The table lists mean nearest-neighbour distance and density for 19 crystals of space group Pmm2, calculated with PBEsol in GPAW 26.7.0. The calculations do not produce the mean atomic mass. The formula determines it. Whether every crystal listed can be made remains open, since calculations of this kind do not show it. Some exist only on paper.

| crystal | mean nearest-neighbour distance (Å) | density (g/cm³) | mean atomic mass (u) |
|---|---|---|---|
| ScCuTeO | 2.1791 | 5.9 | 63.03 |
| Nb3VN4 | 2.1383 | 8.1 | 48.21 |
| TaNb3Bi2As2 | 2.6891 | 10.8 | 128.43 |
| GaAg6Sn | 2.8610 | 10.0 | 104.46 |
| Be3HgSe2S2 | 2.2107 | 5.2 | 56.21 |
| SnGeSiC | 2.1073 | 5.4 | 57.86 |
| ZnIn2SnP4 | 2.4463 | 4.7 | 67.20 |
| Al2In2Sb3P | 2.5732 | 4.9 | 84.98 |
| Ga4BiAs3 | 2.4992 | 5.9 | 89.08 |
| TaNb2VAs2P2 | 2.4969 | 8.3 | 78.69 |
| Al4AsP3 | 2.3816 | 2.7 | 34.47 |
| TaNb2SbC2S2 | 2.3337 | 8.1 | 72.08 |
| Si6GeC5 | 1.9317 | 3.6 | 25.10 |
| MgHf2Nb | 2.9575 | 9.7 | 118.55 |
| Cu2AgSn | 2.7227 | 9.5 | 88.42 |
| TaNb3Co12 | 2.4559 | 10.5 | 72.93 |
| Si3Ge3C2 | 2.0980 | 4.3 | 40.77 |
| ZrTi2TaSi4 | 2.5902 | 6.4 | 60.03 |
| SrHf2PbO6 | 2.1522 | 8.8 | 74.78 |

The highest density belongs to TaNb3Bi2As2 (10.8 g/cm³), the lowest to Al4AsP3 (2.7 g/cm³). As a rule, where the density is higher, the mean atomic mass is higher too. Exceptions exist, among them Nb3VN4 and Al2In2Sb3P. The density of Nb3VN4 is higher (8.1 g/cm³ versus 4.9 g/cm³), while its mean atomic mass is lower (48.21 u versus 84.98 u). Al2In2Sb3P has the heavier atoms but is still less dense than Nb3VN4. Its atoms take up more room, 29.060 Å³ against 9.924 Å³. Density is mean atomic mass over volume per atom, so the larger volume accounts for the difference. Crystals that contain niobium (6 in the table) average 9.2 g/cm³ in density, against 5.9 g/cm³ for the others.